Here we look at 8 crystals that contain palladium. Their maximum zone-centre phonon frequencies without LO shift, given in the table, come from calculations with PET-MAD-S 1.6 carried out in UPET. The mean atomic mass is simply obtained from the formula of each crystal, not from the calculations.

| crystal | structure | max. phonon at Γ, no LO shift (cm⁻¹) | mean atomic mass (u) |
|---|---|---|---|
| Li2PdSb | F-43m | 360.8 | 60.52 |
| AuPd | R-3m | 187.5 | 151.69 |
| La2Pd2Bi | P4/mbm | 147.4 | 139.93 |
| LaPd2Ge2 | I4/mmm | 208.3 | 99.40 |
| Pd2NCl | P4_2 | 795.5 | 65.57 |
| TiAgPdSi | F-43m | 245.4 | 72.56 |
| AuPdSn6Bi2 | P2 | 138.1 | 143.36 |
| PdS2 | Pa-3 | 470.0 | 56.85 |

If we order the crystals by mean atomic mass, the maximum zone-centre phonon frequency without LO shift mostly decreases along the list, so a higher mean atomic mass tends to come with a lower maximum zone-centre phonon frequency without LO shift. One exception is AuPd compared with La2Pd2Bi. Its mean atomic mass of 151.69 u exceeds the 139.93 u of La2Pd2Bi, while its maximum zone-centre phonon frequency without LO shift of 187.5 cm⁻¹ is higher than the 147.4 cm⁻¹ of La2Pd2Bi. The maximum zone-centre phonon frequency without LO shift ranges from 138.1 cm⁻¹ for AuPdSn6Bi2 up to 795.5 cm⁻¹ for Pd2NCl.